**Calculated change in volume per atom and substitution energy for cadmium-doped crystals**

Here you find 9 cadmium-doped crystals, each with its change in volume per atom and substitution energy. These numbers come from PET-OMAD-S calculations run in UPET 0.3.1.

| crystal | crystal structure | defect | change in volume (%) | substitution energy (eV) |
|---|---|---|---|---|
| Li11Mg | P-6m2 | Cd-doped, cell of 48 atoms | -1.342 | -0.62 |
| Mg3Sc | Cu3Au type | Cd-doped, cell of 32 atoms | -0.600 | -0.43 |
| HgPd | P4/mmm | Cd-doped, cell of 32 atoms | -0.172 | -0.36 |
| CaMg3 | Fm-3m | Cd-doped, cell of 32 atoms | -1.041 | -0.27 |
| Ga4SiPb | R3m | Cd-doped, cell of 24 atoms | -1.525 | -0.11 |
| Zn2TeSe | P3m1 | Cd-doped, cell of 36 atoms | 1.171 | 0.04 |
| CaCuP | P6_3/mmc | Cd-doped, cell of 24 atoms | 2.815 | 0.95 |
| Ti2Al2NiCu2Ir | P-4m2 | Cd-doped, cell of 32 atoms | 2.087 | 1.17 |
| Ti6AuIr | Pm-3 | Cd-doped, cell of 32 atoms | 0.737 | 1.63 |

On the whole, a larger change in volume per atom tends to come with a higher substitution energy. Cd-doped Mg3Sc and Cd-doped Ga4SiPb go against this tendency. With a change in volume per atom of -0.600 %, Cd-doped Mg3Sc is above Cd-doped Ga4SiPb (-1.525 %), while the substitution energy of Cd-doped Mg3Sc, -0.43 eV, is lower than that of Cd-doped Ga4SiPb, -0.11 eV. Looking at the substitution energy column, the values range from -0.62 eV for Cd-doped Li11Mg up to 1.63 eV for Cd-doped Ti6AuIr. All defects here are neutral. Their energies refer to atoms exchanged with the pure elements.